## Comparing electron affinity, surface energy and ionisation energy across films with (110) faces

Below are 7 films with (110) faces. Their electron affinity, surface energy and ionisation energy come from calculations with LDA, run in GPAW.

```
crystal       crystal structure    film  electron affinity (eV)  surface energy (J/m²)  ionisation energy (eV)
ZrSnS4(110)                Imma  10.2 Å                     5.3                    0.5                    6.35
CdTe(110)           zinc blende  11.3 Å                     4.2                    0.4                    5.38
GaP(110)            zinc blende   5.8 Å                     5.3                    1.0                    5.58
ZnSnSb2(110)              I-42d   8.8 Å                     4.7                    0.6                    4.68
InSb(110)           zinc blende   6.9 Å                     4.7                    0.6                    4.77
LuYN2(110)               P4/mmm   4.7 Å                     2.7                    1.3                    3.07
KNaH2(110)               P4/mmm  10.3 Å                     1.3                    0.2                    3.89
```

For the ionisation energy, the two ends of the range are ZrSnS4(110) and LuYN2(110). ZrSnS4(110) sits at the top with 6.35 eV, and LuYN2(110) sits at the bottom with 3.07 eV. Sorting the rows by ionisation energy reveals a pattern. Crystals whose ionisation energy is higher tend to have an electron affinity that is larger, though not in every case. The tendency does not hold everywhere. Take CdTe(110) and ZnSnSb2(110). The ionisation energy of CdTe(110) is 5.38 eV and that of ZnSnSb2(110) is 4.68 eV, so CdTe(110) has the higher ionisation energy. Even so, the electron affinity of CdTe(110) is smaller than that of ZnSnSb2(110), 4.2 eV compared with 4.7 eV.